Here are 11 crystals that contain carbon with their elastic constant C12 and formation energy. These values come from PET-OMat-S calculations run in UPET. Unlike the other columns, the mean atomic mass is simply worked out from the formula.

| crystal | structure | mean atomic mass (u) | C12 (GPa) | formation energy (eV/atom) |
|---|---|---|---|---|
| TaSi2SnC2 | P3m1 | 63 | 106.9 | 0.1814 |
| Zr2Si4Ge5C | P3m1 | 56 | 54.8 | 0.2672 |
| Hf2Ti2CN3 | R3m | 63 | 146.0 | −1.5841 |
| Mn6Ni2CN | P4/mmm | 47 | 59.7 | −0.1078 |
| NbW2C2N | P3m1 | 83 | 198.0 | −0.4405 |
| Mn6AlAgC2 | P4/mmm | 49 | 75.0 | −0.0976 |
| TiVMoC2 | R3m | 44 | 112.5 | −0.5093 |
| Ta3Al4C6 | R-3m | 56 | 146.9 | −0.3177 |
| AlMo3C2 | P6_3/mmc | 56 | 116.5 | −0.1107 |
| Hf3VWC5 | R3m | 83 | 146.0 | −0.6575 |
| TiWCN | R3m | 64 | 197.3 | −0.6983 |

Of all the entries, Zr2Si4Ge5C has the lowest elastic constant C12 (54.8 GPa), while NbW2C2N has the highest (198.0 GPa). Looking down the columns, crystals with a higher formation energy usually show a lower elastic constant C12. NbW2C2N and Hf2Ti2CN3 go against the trend. The formation energy is higher for NbW2C2N (−0.4405 eV/atom versus −1.5841 eV/atom), but the elastic constant C12 of NbW2C2N (198.0 GPa) is higher than that of Hf2Ti2CN3 (146.0 GPa). Splitting the table helps here: 3 crystals contain tungsten, with a mean elastic constant C12 of 180.4 GPa, while the others average 102.3 GPa.